## Surface energy and ionisation energy of films with (100) faces

This table brings together 7 films with (100) faces and reports their surface energy and ionisation energy, which we compute with PBEsol in Quantum ESPRESSO.

| crystal | crystal structure | film | surface energy (J/m²) | ionisation energy (eV) |
|---|---|---|---|---|
| NaNO2(100) | Imm2 | 5.3 Å | 0.2 | 5.246 |
| CsPbBr3(100) | I4/mcm | 4.1 Å | 0.2 | 5.838 |
| CsLaCdN2(100) | Cmc2_1 | 7.4 Å | 0.7 | 2.560 |
| Sr2CN2Cl2(100) | C2/m | 9.5 Å | 0.7 | 4.707 |
| CuAgO(100) | P4_322 | 13.2 Å | 0.8 | 5.424 |
| TiSiO4(100) | Pmn2_1 | 8.4 Å | 1.5 | 6.221 |
| HfO2(100) | P4_2/nmc | 8.9 Å | 1.6 | 5.124 |

Across the table, the ionisation energy and the surface energy appear unrelated. Averaged over the 4 crystals that contain oxygen, the surface energy comes to 1.0 J/m², compared with 0.5 J/m² for the rest.